The shear modulus and bulk modulus shown in the table for 12 crystals of four elements are not measured but computed, using PBEsol as implemented in VASP.

<table>
<tr><th>crystal</th><th>shear modulus (GPa)</th><th>bulk modulus (GPa)</th></tr>
<tr><td>BaNa3LuSe4 (P-43m)</td><td>7.20</td><td>34</td></tr>
<tr><td>AlInSbP (R3m)</td><td>29.66</td><td>59</td></tr>
<tr><td>Sr2ZrPbO6 (Fm-3m)</td><td>71.08</td><td>146</td></tr>
<tr><td>LiMgAuSn (F-43m)</td><td>19.53</td><td>70</td></tr>
<tr><td>In4AsPN2 (P-42m)</td><td>31.08</td><td>87</td></tr>
<tr><td>Mg3Pb2As2O2 (I4/mmm)</td><td>42.75</td><td>69</td></tr>
<tr><td>Ba2MnTeO6 (Fm-3m)</td><td>38.15</td><td>133</td></tr>
<tr><td>BaNi2AsP (I4mm)</td><td>34.72</td><td>78</td></tr>
<tr><td>GaInCdTe4 (P222)</td><td>14.78</td><td>31</td></tr>
<tr><td>Sc2TaNbO8 (P2)</td><td>70.09</td><td>179</td></tr>
<tr><td>ScAl2GaN4 (I-4)</td><td>77.84</td><td>181</td></tr>
<tr><td>Ti2Co2NiSi4 (P3m1)</td><td>67.42</td><td>167</td></tr>
</table>

Crystals with a higher bulk modulus tend to have a higher shear modulus as well, although this is a tendency rather than a strict rule. In4AsPN2 and Mg3Pb2As2O2 run against this tendency. In4AsPN2 has the higher bulk modulus (87 GPa against 69 GPa), while its shear modulus of 31.08 GPa is lower than the 42.75 GPa of Mg3Pb2As2O2. Grouping the table in two, the 3 crystals that contain indium reach a mean bulk modulus of 59 GPa, and the other crystals one of 117 GPa.